Below are the density of states near the Fermi level, volume per atom and formation energy of 9 crystals of space group C2/m. All values were calculated at the LDA level with SIESTA.

```
crystal,DOS within 0.2 eV of the Fermi level (states/eV per atom),volume per atom (Å³),formation energy (eV/atom)
NiHgPd2O4,0.5,12.4,-0.7063
TaNbAl6,0.1,15.2,-0.3911
Hf4ZnSn,0.5,19.4,-0.2458
In2Ag,0.4,20.9,0.0271
Al4CuRh,0.3,13.7,-0.4284
PdAs2S6,0.2,18.8,-0.2199
Hf2TaWC4,0.3,11.1,-0.7634
MgHgPd2O4,0.6,12.4,-1.0492
PdSb2S6,0.3,20.5,-0.3006
```

At the upper end of the volume per atom values is In2Ag with 20.9 Å³. At the lower end is Hf2TaWC4 with 11.1 Å³. On the whole, the formation energy follows the volume per atom: where the volume per atom is larger, the formation energy is usually higher too. Compare PdSb2S6 with PdAs2S6. The volume per atom is 20.5 Å³ for PdSb2S6 and 18.8 Å³ for PdAs2S6, so it is larger for PdSb2S6, yet the formation energy of PdSb2S6, −0.3006 eV/atom, is lower than the −0.2199 eV/atom of PdAs2S6.